This table covers 7 crystals that contain barium. The columns give maximum atomic spin moment and formation energy, calculated with HSE06 using VASP.

\begin{tabular}{lrr}
\hline
crystal & max. spin moment of an atom (μB) & formation energy (eV/atom) \\
\hline
BaNaVF6 (P312) & 1.87 & -3.55 \\
Ba2AlRuO6 (Fm-3m) & 2.02 & -2.38 \\
Ba2ScRuO6 (Fm-3m) & 2.11 & -2.63 \\
BaCaInRuO6 (F-43m) & 2.13 & -1.97 \\
Ba2TlRuO6 (Fm-3m) & 2.14 & -1.76 \\
Ba2LuRuO6 (Fm-3m) & 2.14 & -2.60 \\
Ba2RuBiO6 (Fm-3m) & 2.20 & -1.89 \\
\hline
\end{tabular}

Crystals with a higher formation energy mostly have a larger maximum atomic spin moment as well. One exception involves BaCaInRuO6 and Ba2LuRuO6. Of the two, BaCaInRuO6 has the higher formation energy, −1.97 eV/atom to −2.60 eV/atom. Its maximum atomic spin moment, at 2.13 μB, is smaller than the 2.14 μB of Ba2LuRuO6. The highest formation energy belongs to Ba2TlRuO6. The lowest belongs to BaNaVF6.